# Formation energy and lattice parameter a across a set of crystals of space group P-6m2 that contain tellurium

Using VASP with rVV10, I calculated the formation energy and lattice parameter a of 10 crystals of space group P-6m2 that contain tellurium, as listed below.

| crystal | formation energy (eV/atom) | a (Å) |
|---|---|---|
| Ti3WTe8 | -0.38 | 3.7514 |
| TaCoTe2Se2 | -0.36 | 3.5812 |
| W2Te3Se | -0.06 | 3.5397 |
| W3MoTe8 | -0.02 | 3.6057 |
| WMo3Te8 | -0.12 | 3.6043 |
| TaMnTe2Se2 | -0.39 | 3.5888 |
| ReMoTe4 | 0.05 | 3.6724 |
| TiMoTe4 | -0.34 | 3.6987 |
| WMoTe4 | -0.07 | 3.6047 |
| TaMoTe4 | -0.20 | 3.6760 |

Plotting the formation energy against the lattice parameter a for these crystals gave no clear pattern. A close pair in lattice parameter a was ReMoTe4 and TaMoTe4, at 3.6724 Å and 3.6760 Å. Their formation energy was not close at all: 0.05 eV/atom and -0.20 eV/atom.